The outward shift of the neighbours and gap between filled and empty levels of point defects in crystals that contain oxygen, calculated

Listed below are 8 point defects in crystals that contain oxygen with their outward shift of the neighbours and gap between filled and empty levels. All values were calculated with PBEsol, using VASP 6.6.1.

| crystal | crystal structure | defect | mean outward shift of neighbours (Å) | gap between filled and empty levels (eV) |
|---|---|---|---|---|
| Ga2Si2O7 | C2/m | Si-on-Ga antisite, cell of 33 atoms | -0.2 | 0.0 |
| AlInCu2O4 | R-3m | Al-on-In antisite, cell of 32 atoms | -0.2 | 0.9 |
| MgZn4CdO6 | Cm | Mg-on-Zn antisite (site 3 of 4), cell of 24 atoms | 0.0 | 0.8 |
| Mg5ZnO6 | P31m | O vacancy (site 2 of 3), cell of 35 atoms | 0.0 | 1.8 |
| Sr2TiMnO6 | Fm-3m | O vacancy, cell of 39 atoms | 0.0 | 0.0 |
| WO3 | P4/nmm | O vacancy (next to 2 W), cell of 31 atoms | 0.2 | 0.0 |
| KBe2BO3F2 | R32 | K vacancy, cell of 35 atoms | 0.2 | 0.0 |
| ZrHfSi2O8 | I-4m2 | Zr-on-Si antisite (site 2 of 2), cell of 36 atoms | 0.2 | 4.6 |

No clear pattern links the gap between filled and empty levels to the outward shift of the neighbours among these crystals.